## Band gaps of crystals that contain magnesium

The band gaps shown here were calculated for 9 crystals that contain magnesium with ABINIT at the WC level. The crystal structures had been relaxed with PBE before these calculations. The mean atomic masses were not computed but derived from the formulas.

```
crystal            band gap (eV)  mean atomic mass (u)
Mg3ZnTe4 (P-43m)           1.685                  81.1
MgSiGeSnN4 (P1)            1.563                  37.5
MgZnO2 (P3m1)              1.620                  30.4
MgZnIn4O8 (F-43m)          1.390                  48.4
MgZnO2 (R3m)               1.581                  30.4
Mg2SiGeN4 (Pc)             3.170                  25.7
NaLiMgC2O6 (R3)            4.234                  15.8
MgZnGa4O8 (F-43m)          2.579                  35.5
Na2MgC2O6 (R-3)            4.432                  17.3
```

The largest band gap belongs to Na2MgC2O6 with 4.432 eV, the smallest band gap to MgZnIn4O8 with 1.390 eV. A higher mean atomic mass tends to come with a smaller band gap. The trend does not always hold. Mg3ZnTe4 has a higher mean atomic mass than MgSiGeSnN4 (81.1 u against 37.5 u), yet its band gap is larger: 1.685 eV compared with 1.563 eV.